For 13 crystals that contain nitrogen, the table gives the mean nearest-neighbour distance, estimated Vickers hardness and formation energy as calculated with PET-MAD-S 1.6+D3(BJ) in UPET.

```
crystal     structure  mean nearest-neighbour distance (Å)  estimated Vickers hardness (GPa)  formation energy (eV/atom)
GeSn2N4        P2_1/m                                1.919                              6.13                      0.0579
Si2SnN4          Imma                                1.857                             30.14                     -0.5873
Si4GeSnN8          Pm                                1.755                             13.73                     -0.8413
GaIn4N5           R3m                                2.086                              8.71                     -0.2205
AlGa3P2N2          Cm                                2.039                             10.80                     -0.5241
Al2InP2N         P3m1                                2.240                              5.89                     -0.3898
Al2BP2N          P3m1                                1.949                             11.12                     -0.5962
Si3Ge3N8           R3                                1.756                             20.15                     -0.7227
Al2Ga3InN6         P1                                1.917                             15.98                     -0.9260
Al3GaPN3       P6_3mc                                1.964                             13.49                     -1.0697
Ga3In2N5           C2                                1.986                             12.54                     -0.4668
Al5AsN4           I-4                                1.953                             15.20                     -1.2216
Sn3N4          P6_3/m                                2.029                              4.54                      0.1501
```

Si2SnN4 shows the highest estimated Vickers hardness in the table, at 30.14 GPa, while Sn3N4 has the lowest, at 4.54 GPa. In most cases, a higher formation energy goes together with a lower estimated Vickers hardness. One departure is seen for Si2SnN4, whose formation energy of -0.5873 eV/atom is higher than the -1.0697 eV/atom of Al3GaPN3, while its estimated Vickers hardness of 30.14 GPa is higher than the 13.49 GPa of Al3GaPN3. Averaging the estimated Vickers hardness gives 21.34 GPa over the 3 crystals that contain silicon and 10.44 GPa over the others. Si2SnN4 and Al2BP2N have nearly the same formation energy (-0.5873 eV/atom and -0.5962 eV/atom), but clearly different estimated Vickers hardnesses (30.14 GPa and 11.12 GPa).